### Tabulated minimum direct gap, surface energy and ionisation energy for films with (100) faces

The table that follows gives calculated values of minimum direct gap, surface energy and ionisation energy for 9 films with (100) faces. All calculations were run in GPAW 26.7.0 with PBEsol.

```
crystal,crystal structure,film,minimum direct gap (eV),surface energy (J/m²),ionisation energy (eV)
ZnCdO2(100),Pmn2_1,8.5 Å,0.736,0.852,5.81
BaTa2O6(100),Pbam,9.1 Å,3.404,0.823,5.87
CuSbS2(100),Pnma,12.0 Å,0.409,0.464,5.12
SrBrF(100),P4/nmm,8.4 Å,4.374,0.455,5.99
AlGaAg2As2I2(100),C2,12.3 Å,0.997,0.421,5.05
LiGaS2(100),Pmn2_1,17.1 Å,2.176,0.387,5.99
BaIF(100),P4/nmm,4.6 Å,4.129,0.235,6.41
NbBiTe4(100),Pmn2_1,3.8 Å,1.534,0.235,5.51
TlS(100),I4/mcm,7.7 Å,1.326,0.179,5.73
```

Broadly speaking, ionisation energy and minimum direct gap move together: the crystals whose ionisation energy is higher mostly show a larger minimum direct gap. A comparison of ZnCdO2(100) with NbBiTe4(100) runs the other way. With 5.81 eV against 5.51 eV, the ionisation energy of ZnCdO2(100) is higher, while its minimum direct gap, 0.736 eV against 1.534 eV, is smaller. Of the crystals listed, SrBrF(100) has the largest minimum direct gap, at 4.374 eV, and CuSbS2(100) the smallest, at 0.409 eV.